Effective electron mass, maximum zone-centre phonon frequency without LO shift and minimum optical phonon frequency across crystals that contain silicon

Listed here are 8 crystals that contain silicon together with their effective electron mass, maximum zone-centre phonon frequency without LO shift and minimum optical phonon frequency, each obtained from an r2SCAN calculation in VASP 6.6.1.

\begin{tabular}{lrrr}
\hline
crystal & electron mass (mₑ) & max. phonon at Γ, no LO shift (cm⁻¹) & min. optical phonon at Γ (cm⁻¹) \\
\hline
SnSiO3 (cubic perovskite) & 0.328 & 591 & -118.2 \\
Si2SnPbO8 (Cmmm) & 0.250 & 825 & 89.7 \\
HfSi2SnO8 (Cmmm) & 0.414 & 876 & 96.9 \\
Si2CO6 (C2) & 0.517 & 1195 & 135.7 \\
ZrSiC2 (R3m) & 0.515 & 778 & 144.1 \\
Si5SnC6 (P31m) & 0.383 & 876 & 197.5 \\
SiO2 (rutile) & 0.444 & 958 & 232.0 \\
Si3N4 (I-43d) & 0.597 & 945 & 291.8 \\
\hline
\end{tabular}

At 0.597 mₑ, the effective electron mass of Si3N4 is the largest listed, whereas that of Si2SnPbO8, at 0.250 mₑ, is the smallest. On the whole, the minimum optical phonon frequency follows the effective electron mass. Where the effective electron mass is larger, the minimum optical phonon frequency is usually higher too. Compare Si2CO6 with Si5SnC6. The former has the larger effective electron mass, 0.517 mₑ against 0.383 mₑ, but its minimum optical phonon frequency is lower, 135.7 cm⁻¹ against 197.5 cm⁻¹. The 4 crystals that contain tin have a mean effective electron mass of 0.344 mₑ, while the remaining ones average 0.518 mₑ.

Negative values in the phonon table stand for imaginary frequencies, which show that the structure is not stable in this form.